**Table of maximum shift of a host atom and maximum atomic spin moment for hydrogen interstitials in crystals that contain silicon**

This entry collects maximum shift of a host atom and maximum atomic spin moment for 6 hydrogen interstitials in crystals that contain silicon. The values come from PBE calculations carried out in VASP.

```
crystal     crystal structure                            defect  max. shift of a host atom (Å)  max. spin moment of an atom (μB)
Si3GeSn2N8                 Pm  H interstitial, cell of 29 atoms                            0.5                             0.136
FeSi                    P2_13  H interstitial, cell of 33 atoms                            0.1                             0.189
Si2CN4                   Aea2  H interstitial, cell of 29 atoms                            0.3                             0.288
TiSi3O8                  C2/m  H interstitial, cell of 37 atoms                            0.2                             0.346
SiO2                 P4_12_12  H interstitial, cell of 25 atoms                            0.0                             0.380
Si2CO6                     C2  H interstitial, cell of 37 atoms                            1.0                             0.407
```

The maximum shift of a host atom shows no obvious dependence on the maximum atomic spin moment across the table. Of the crystals listed, the H interstitial in Si2CO6 has the largest maximum shift of a host atom (1.0 Å) and the H interstitial in SiO2 the smallest (0.0 Å).